# Poisson's ratio, shear modulus and longitudinal speed of sound of crystals that contain nickel

For 7 crystals that contain nickel, the Poisson's ratio, shear modulus and longitudinal speed of sound were calculated with MACE-MPA-0 using MACE. The results are collected in the following table.

```json
[
  {"crystal": "GdCo3Ni2 (Cmmm)", "Poisson's ratio": 0.322, "shear modulus (GPa)": 63, "longitudinal speed of sound (km/s)": 5.164},
  {"crystal": "Al3Ni (Cu3Au type)", "Poisson's ratio": 0.369, "shear modulus (GPa)": 34, "longitudinal speed of sound (km/s)": 6.202},
  {"crystal": "NiPtMo2 (P2/m)", "Poisson's ratio": 0.364, "shear modulus (GPa)": 69, "longitudinal speed of sound (km/s)": 5.031},
  {"crystal": "Ni3PdGe4 (Cc)", "Poisson's ratio": 0.330, "shear modulus (GPa)": 46, "longitudinal speed of sound (km/s)": 4.716},
  {"crystal": "VNiPt (P4/nmm)", "Poisson's ratio": 0.434, "shear modulus (GPa)": 21, "longitudinal speed of sound (km/s)": 4.004},
  {"crystal": "NiSi (P2_13)", "Poisson's ratio": 0.344, "shear modulus (GPa)": 65, "longitudinal speed of sound (km/s)": 6.544},
  {"crystal": "NiRuSi2 (P2_1)", "Poisson's ratio": 0.313, "shear modulus (GPa)": 85, "longitudinal speed of sound (km/s)": 6.517}
]
```

The data suggest an inverse link between shear modulus and Poisson's ratio, in the sense that a lower Poisson's ratio is mostly found together with a higher shear modulus. Against this tendency, NiPtMo2 has a higher shear modulus than GdCo3Ni2 (69 GPa and 63 GPa) but a higher Poisson's ratio (0.364 and 0.322). The highest Poisson's ratio in the table belongs to VNiPt (0.434), whereas the lowest Poisson's ratio is found for NiRuSi2 (0.313).